Below are 6 crystals of space group F-43m with their effective electron mass and volume per atom. The values come from PBEsol+U calculations in Quantum ESPRESSO. Unlike the other columns, the mean atomic mass comes directly from the formula. Bear in mind that some of these crystals exist only on paper, and calculations like these cannot tell whether all of them can be made.

| crystal | mean atomic mass (u) | electron mass (mₑ) | volume per atom (Å³) |
|---|---|---|---|
| TiSiO4 | 23 | 3.424 | 20.553 |
| BaSrHfTiO6 | 55 | 0.627 | 13.159 |
| SnSiO4 | 35 | 0.486 | 22.396 |
| BaSrTiSnO6 | 49 | 0.480 | 12.980 |
| MgHfTiPbO6 | 55 | 0.448 | 12.585 |
| SrLaZnSbO6 | 51 | 0.277 | 12.643 |

Crystals with a larger effective electron mass mostly have a larger volume per atom as well. Compare TiSiO4 with SnSiO4: the effective electron mass is 3.424 mₑ and 0.486 mₑ respectively, so TiSiO4 has the larger effective electron mass, yet its volume per atom is smaller (20.553 Å³ against 22.396 Å³). The largest volume per atom belongs to SnSiO4 (22.396 Å³) and the smallest to MgHfTiPbO6 (12.585 Å³).